## Maximum zone-centre phonon frequency without LO shift, formation energy and minimum optical phonon frequency of crystals of four elements

The 8 crystals of four elements in the following table were each treated with SevenNet-l3i5 in SevenNet 0.13.0, and the table shows the calculated maximum zone-centre phonon frequency without LO shift, formation energy and minimum optical phonon frequency.

```
crystal,"max. phonon at Γ, no LO shift (cm⁻¹)",formation energy (eV/atom),min. optical phonon at Γ (cm⁻¹)
Hf2SiSnO8 (Immm),775.00,-2.75,69.91
ZrAl2PbO6 (I-42m),705.42,-2.53,-209.48
In2CdSiO6 (R-3),695.24,-1.68,93.30
Ba2HfNbO6 (P4/mmm),643.42,-3.05,77.58
SrMgTeO (Cmcm),621.04,-1.85,-132.28
TiTaSiC (R3m),577.33,-0.74,158.70
HfTiCr2N4 (P2/m),535.37,-1.02,-77.70
BaSrTi2Se6 (P4/mmm),240.83,-1.39,-85.01
```

Hf2SiSnO8 has the highest maximum zone-centre phonon frequency without LO shift in the table, at 775.00 cm⁻¹, whereas the lowest maximum zone-centre phonon frequency without LO shift belongs to BaSrTi2Se6, at 240.83 cm⁻¹. There is a general tendency for the maximum zone-centre phonon frequency without LO shift to fall as the formation energy rises: a higher formation energy mostly goes with a lower maximum zone-centre phonon frequency without LO shift. The trend does not hold everywhere. Compare ZrAl2PbO6 and Ba2HfNbO6, with a formation energy of -2.53 eV/atom and -3.05 eV/atom respectively. Although ZrAl2PbO6 has the higher formation energy, its maximum zone-centre phonon frequency without LO shift of 705.42 cm⁻¹ is higher than the 643.42 cm⁻¹ found for Ba2HfNbO6. Averaged over the 5 crystals that contain oxygen, the maximum zone-centre phonon frequency without LO shift is 688.02 cm⁻¹. The remaining crystals average 451.18 cm⁻¹.

In the table of phonon frequencies, a negative value is the usual way of writing an imaginary frequency. An imaginary frequency means that the structure is not stable in this form.